Point defects in crystals that contain manganese: defect formation energy and maximum shift of a host atom

For 8 point defects in crystals that contain manganese I calculated the defect formation energy and maximum shift of a host atom with PBEsol, using the unnamed plane-wave code. The results are in the table below.

```
crystal,crystal structure,defect,defect formation energy (eV),max. shift of a host atom (Å)
MgMn4O6,P-1,"O interstitial, cell of 34 atoms",-1.66,1.3
Ta2V3Mn,R-3m,"V vacancy, cell of 23 atoms",3.66,0.1
CaMn2Si4O12,C2,"O vacancy (site 2 of 6), cell of 37 atoms",5.64,0.3
Li2MnO3,C2/m,"O vacancy (site 2 of 2), cell of 35 atoms",3.60,0.2
MgMnCr4Se8,F-43m,"Mg interstitial, cell of 29 atoms",0.11,1.9
CeMn2Ge2,I4/mmm,"Ce vacancy, cell of 24 atoms",4.00,0.1
MnAlFe2,Immm,"Al vacancy, +0.75% biaxial strain in the (100) plane, cell of 31 atoms",4.23,0.1
MnCdTe2,Cm,"Te vacancy (next to 1 Cd and 3 Mn), cell of 31 atoms",3.13,1.3
```

I see a general tendency for a larger maximum shift of a host atom to go with a lower defect formation energy. One exception is the O vacancy in CaMn2Si4O12: its maximum shift of a host atom is larger than that of the V vacancy in Ta2V3Mn (0.3 Å against 0.1 Å), yet its defect formation energy is higher (5.64 eV against 3.66 eV). Defect formation energy ranges from −1.66 eV for the O interstitial in MgMn4O6 up to 5.64 eV for the O vacancy in CaMn2Si4O12.